### Computed Poisson's ratio, Debye temperature, band gap and Young's modulus across crystals that contain oxygen

The table lists the Poisson's ratio, Debye temperature, band gap and Young's modulus of 7 crystals that contain oxygen, calculated with PBEsol in VASP.

| crystal | structure | Poisson's ratio | elastic Debye temperature (K) | band gap (eV) | Young's modulus (GPa) |
|---|---|---|---|---|---|
| ScTaSiGeO8 | I-4m2 | 0.31 | 615.4 | 3.8 | 254.3 |
| Sr2ZrHfO6 | P4/mmm | 0.25 | 540.9 | 3.4 | 250.9 |
| Sr2ScNbO6 | Fm-3m | 0.25 | 605.9 | 2.7 | 242.4 |
| CaMo2PbO8 | I-4 | 0.32 | 323.9 | 2.6 | 81.7 |
| Ti2SnPbO6 | P4mm | 0.27 | 345.1 | 0.8 | 100.7 |
| SrCd3O4 | Pm-3m | 0.31 | 384.6 | 0.0 | 146.9 |
| Ba3SnO | Pm-3m | 0.23 | 228.3 | 0.0 | 67.9 |

The Young's modulus and the band gap generally rise together across the table. SrCd3O4 and CaMo2PbO8 run against this tendency: SrCd3O4 has the higher Young's modulus (146.9 GPa against 81.7 GPa), yet its band gap is smaller (0.0 eV against 2.6 eV).